Calculated net spin moment per atom, formation energy and volume per atom of crystals that contain manganese

All entries in the table come from PBE calculations in VASP and give the net spin moment per atom, formation energy and volume per atom of 8 crystals that contain manganese.

```json
[
  {"crystal": "Rb2Mn5As4 (Cmcm)", "net moment per atom (μB)": 0.000, "formation energy (eV/atom)": -0.206, "volume per atom (Å³)": 21.89},
  {"crystal": "Zr2MnAs2 (P6_3/mmc)", "net moment per atom (μB)": 0.189, "formation energy (eV/atom)": -0.776, "volume per atom (Å³)": 17.72},
  {"crystal": "Mg6VMn6 (C222)", "net moment per atom (μB)": 0.208, "formation energy (eV/atom)": 0.368, "volume per atom (Å³)": 16.90},
  {"crystal": "Zr3Mn6Mo4B (P6_3/mmc)", "net moment per atom (μB)": 0.936, "formation energy (eV/atom)": 0.168, "volume per atom (Å³)": 15.63},
  {"crystal": "HfMnCuP (I4_1/amd)", "net moment per atom (μB)": 0.000, "formation energy (eV/atom)": -0.576, "volume per atom (Å³)": 14.17},
  {"crystal": "Nb2MnRu5C2 (P4/mbm)", "net moment per atom (μB)": 0.000, "formation energy (eV/atom)": -0.040, "volume per atom (Å³)": 12.84},
  {"crystal": "Mn4Co10WGe5 (R-3m)", "net moment per atom (μB)": 1.189, "formation energy (eV/atom)": -0.176, "volume per atom (Å³)": 12.08},
  {"crystal": "Mn2OsC2 (P4/mbm)", "net moment per atom (μB)": 0.000, "formation energy (eV/atom)": 0.413, "volume per atom (Å³)": 9.92}
]
```

Knowing the formation energy of a crystal here says little about its net spin moment per atom.